## Maximum zone-centre phonon frequency without LO shift, bulk modulus and minimum optical phonon frequency in crystals of space group Cm

This table gives calculated maximum zone-centre phonon frequency without LO shift, bulk modulus and minimum optical phonon frequency of 10 crystals of space group Cm. The calculations were done with PET-OMAD-S in UPET 0.3.1.

| crystal | max. phonon at Γ, no LO shift (cm⁻¹) | bulk modulus (GPa) | min. optical phonon at Γ (cm⁻¹) |
|---|---|---|---|
| Ge2SnS3 | 231.2 | 41.39 | 71.69 |
| Cu5AuSn4Bi2 | 235.2 | 82.70 | 35.73 |
| Hg4TeSe2S | 244.9 | 47.97 | 11.49 |
| TaNb3Sb2As2 | 274.3 | 146.84 | 89.11 |
| HfSi2Ge3 | 422.9 | 69.07 | 37.05 |
| TaNb3As2N2 | 507.7 | 222.11 | 134.52 |
| Ta2NbMoC4 | 712.8 | 300.96 | 99.88 |
| YAl2InN4 | 720.3 | 142.35 | 103.16 |
| Ta5VN6 | 723.0 | 294.74 | 153.46 |
| Si2Ge2PbC | 853.6 | 75.02 | 47.40 |

For most crystals, the higher the bulk modulus, the higher the minimum optical phonon frequency. Compare Cu5AuSn4Bi2 and Ge2SnS3. With 82.70 GPa, the bulk modulus of Cu5AuSn4Bi2 is higher than the 41.39 GPa of Ge2SnS3, yet its minimum optical phonon frequency, 35.73 cm⁻¹, is lower than 71.69 cm⁻¹. The 4 crystals that contain tantalum have a mean bulk modulus of 241.16 GPa, the others one of 76.42 GPa. Ta2NbMoC4 and Ge2SnS3 mark the two ends of the range in bulk modulus, with 300.96 GPa and 41.39 GPa. These results do not establish that all of the crystals can be synthesized, and some exist only as calculated structures.